For 7 crystals that contain hafnium, the mean nearest-neighbour distance, density and formation energy were calculated with PBEsol using Quantum ESPRESSO, and the results are collected in the following table. Of the quantities in the table, the mean atomic mass is the one that follows from the formula rather than from a calculation.

| crystal | structure | mean atomic mass (u) | mean nearest-neighbour distance (Å) | density (g/cm³) | formation energy (eV/atom) |
|---|---|---|---|---|---|
| HfSi2N4 | Cc | 42 | 1.762 | 6.48 | -1.271 |
| BaHf2SnO6 | Pmm2 | 71 | 2.158 | 8.24 | -3.030 |
| HfTiPb2O6 | Amm2 | 74 | 2.017 | 9.19 | -2.493 |
| ZrHf2C2N | P2/m | 81 | 2.277 | 11.10 | -1.368 |
| Hf4Si2GeSnO16 | P-4m2 | 51 | 1.797 | 7.29 | -2.918 |
| ZrHfGa | Ima2 | 113 | 2.777 | 9.68 | -0.472 |
| HfTiSi2O8 | Immm | 34 | 1.837 | 5.89 | -2.970 |

The two ends of the range in density are marked by ZrHf2C2N, with 11.10 g/cm³, and by HfTiSi2O8, with 5.89 g/cm³. The mean atomic mass and the density broadly rise together. Where the mean atomic mass is higher, the density is usually higher too.

Comparing ZrHfGa with ZrHf2C2N shows a departure from the tendency: ZrHfGa has the higher mean atomic mass (113 u versus 81 u) but the lower density (9.68 g/cm³ versus 11.10 g/cm³). Although the atoms of ZrHfGa are heavier than those of ZrHf2C2N, ZrHfGa is the less dense of the two. This is because its volume per atom is larger, 19.4 Å³ compared with 12.1 Å³, and density is mean atomic mass divided by volume per atom.